### Band gaps in a set of crystals of space group C2/m that contain oxygen

Calculations with PBE, performed in VASP 6.6.1, provide the band gaps of the 8 crystals of space group C2/m that contain oxygen tabulated below. All calculations used structures that had previously been relaxed with PBEsol. Unlike the other columns, the mean atomic mass is derived from the formula alone and not from the calculations.

\begin{tabular}{lrr}
\hline
crystal & mean atomic mass (u) & band gap (eV) \\
\hline
Ir3WO8 & 74.04 & 0.00 \\
NaVO2 & 26.48 & 0.00 \\
Pb2OF5 & 65.67 & 0.99 \\
GaInO3 & 46.51 & 1.75 \\
Sn2OF5 & 43.55 & 1.91 \\
Hf2N2O & 80.20 & 2.00 \\
Ge2OF5 & 32.03 & 3.20 \\
Mg2As2O7 & 28.22 & 3.42 \\
\hline
\end{tabular}

The band gap decreases monotonically in the series Ge2OF5 3.20 eV, Sn2OF5 1.91 eV, Pb2OF5 0.99 eV, where only one element changes, moving down a group. Comparing the columns for mean atomic mass and band gap reveals no consistent trend.